**Crystals of space group R3m and their calculated mean nearest-neighbour distance, density and formation energy**

The table below lists the mean nearest-neighbour distance, density and formation energy of 8 crystals of space group R3m, as calculated with MACE-MPA-0 in MACE 0.3.16. The mean atomic mass listed here is derived from the formula, not computed by the workflow.

| crystal | mean nearest-neighbour distance (Å) | density (g/cm³) | mean atomic mass (u) | formation energy (eV/atom) |
|---|---|---|---|---|
| GeSnPb6C6 | 2.316 | 8.89 | 107.61 | 1.193 |
| GaIn3N4 | 2.098 | 6.48 | 58.78 | -0.041 |
| Zn5Se2S3 | 2.381 | 4.47 | 58.10 | -0.764 |
| Mg3Cd2Se2S3 | 2.534 | 3.52 | 55.19 | -1.048 |
| Si9Pb | 2.397 | 3.44 | 46.00 | 0.139 |
| K4ZnSeC | 2.716 | 2.31 | 44.68 | 0.023 |
| Ca2ZrHfO6 | 2.099 | 5.14 | 44.59 | -3.366 |
| MgZn6O7 | 2.002 | 5.06 | 37.76 | -1.737 |

For most pairs of crystals in the table, the one whose mean nearest-neighbour distance is larger has the lower density. Not every pair fits the tendency. The mean nearest-neighbour distance of GeSnPb6C6 (2.316 Å) is larger than that of MgZn6O7 (2.002 Å), but the density of GeSnPb6C6, 8.89 g/cm³, is higher than the 5.06 g/cm³ found for MgZn6O7. The largest mean nearest-neighbour distance in this set belongs to K4ZnSeC (2.716 Å), and the smallest mean nearest-neighbour distance belongs to MgZn6O7 (2.002 Å).